### Computed minimum direct gap, ionisation energy and electron affinity for a set of films with (110) faces

For 11 films with (110) faces, the minimum direct gap, ionisation energy and electron affinity are given in the following table. The values were obtained from calculations with r2SCAN in GPAW. Before these calculations, the crystal structures had been relaxed with PBE.

| crystal | crystal structure | film | minimum direct gap (eV) | ionisation energy (eV) | electron affinity (eV) |
|---|---|---|---|---|---|
| CuInS2(110) | I-42d | 9.9 Å | 0.8 | 5.224 | 4.43 |
| ZrGeTe4(110) | Cmc2_1 | 7.7 Å | 0.5 | 4.897 | 4.38 |
| AlAs(110) | zinc blende | 18.2 Å | 1.9 | 5.620 | 4.32 |
| SiSe2(110) | I-42d | 10.6 Å | 2.2 | 6.461 | 4.22 |
| BeS(110) | zinc blende | 5.2 Å | 3.0 | 6.788 | 4.10 |
| Ga5Sb2As3(110) | – | 10 Å, Sb at the surface | 1.0 | 4.716 | 4.08 |
| InP(110) | zinc blende | 8.4 Å | 1.5 | 5.470 | 3.94 |
| In2SbP(110) | – | 8 Å, Sb at the surface | 0.9 | 4.497 | 3.64 |
| NaCl(110) | rock salt | 4.0 Å | 5.3 | 6.886 | 1.58 |
| KBH4(110) | F-43m | 9.4 Å | 6.1 | 6.817 | 0.74 |
| CsH(110) | CsCl type | 16.3 Å | 3.2 | 2.996 | 0.37 |

When the crystals are compared in pairs, the one with the larger minimum direct gap usually has the smaller electron affinity. An exception to this tendency is formed by SiSe2(110) and In2SbP(110). The minimum direct gap of SiSe2(110) is larger (2.2 eV against 0.9 eV), yet its electron affinity (4.22 eV) is larger than that of In2SbP(110) (3.64 eV). A second case of this kind is given by AlAs(110) and Ga5Sb2As3(110). The minimum direct gap is 1.9 eV for AlAs(110) and 1.0 eV for Ga5Sb2As3(110), so it is larger for AlAs(110). The electron affinity, however, is 4.32 eV for AlAs(110) and 4.08 eV for Ga5Sb2As3(110), which means that it is larger for AlAs(110). The smallest electron affinity in this set, 0.37 eV, belongs to CsH(110), and the largest electron affinity, 4.43 eV, belongs to CuInS2(110).